Calculations with PBEsol in Quantum ESPRESSO have now been completed for 9 films that contain aluminium, and the table presents the resulting band gap and surface energy.

\begin{tabular}{lrrrr}
\hline
crystal & crystal structure & film & band gap (eV) & surface energy (J/m²) \\
\hline
Al3Ga2InN6(010) & Cm & 14.4 Å & 2.145 & 2.08 \\
Al2GaN3(100) & Cmc2\_1 & 14.1 Å & 2.777 & 2.43 \\
ScAlInN3(010) & Imm2 & 8.9 Å & 1.624 & 1.02 \\
LiAlO2(11-20) & R-3m & 8.4 Å & 3.542 & 2.18 \\
ZnAlAsSe(11-20) & R3m & 8.0 Å & 1.733 & 0.60 \\
ScTaAl2(100) & Pmn2\_1 & 7.6 Å & 0.000 & 1.56 \\
ScAlN2(001) & I4\_1/amd & 8.4 Å & 1.250 & 1.55 \\
Al3Cu(010) & C2/m & 7.0 Å & 0.000 & 1.15 \\
AlN(110) & rock salt & 4.3 Å & 0.000 & 3.76 \\
\hline
\end{tabular}

A comparison of band gap and surface energy across the table reveals no clear trend.